Each row of the table is one of 13 point defects in crystals that contain silicon. The columns hold gap between filled and empty levels and maximum atomic spin moment, and these were computed in VASP 6.6.1 with r2SCAN.

```
crystal    crystal structure                                      defect  gap between filled and empty levels (eV)  max. spin moment of an atom (μB)
SiC                      R3m                                     3.12% O                                      0.45                             0.000
Si3N4                 P6_3/m   N vacancy (site 2 of 2), cell of 41 atoms                                      0.00                             0.112
SiGe5N8                   Pm                  Ga-doped, cell of 28 atoms                                      0.00                             0.188
LaScSi2O7                 C2           La interstitial, cell of 34 atoms                                      0.81                             0.210
AlAgSiO4                 I-4                  Sn-doped, cell of 35 atoms                                      0.00                             0.219
Zr3Si3N8                  R3  N vacancy (next to 1 Si), cell of 27 atoms                                      0.80                             0.242
Si3SnC4                P-43m                Sn vacancy, cell of 63 atoms                                      0.00                             0.264
SiSn6O8                F-43m                  Ga-doped, cell of 30 atoms                                      0.61                             0.344
SiGeO4                    C2            F interstitial, cell of 37 atoms                                      1.16                             0.504
ZnSiO3                   R3m                                     16.7% N                                      0.50                             0.553
Si7Sn                  I-42m                  Co-doped, cell of 32 atoms                                      0.00                             1.030
Ni2SiO4               spinel                   F-doped, cell of 28 atoms                                      0.83                             1.682
BaSi2                   Pnma                   V-doped, cell of 24 atoms                                      0.00                             2.474
```

Knowing the maximum atomic spin moment of a crystal here tells us little about its gap between filled and empty levels. The two are not clearly related.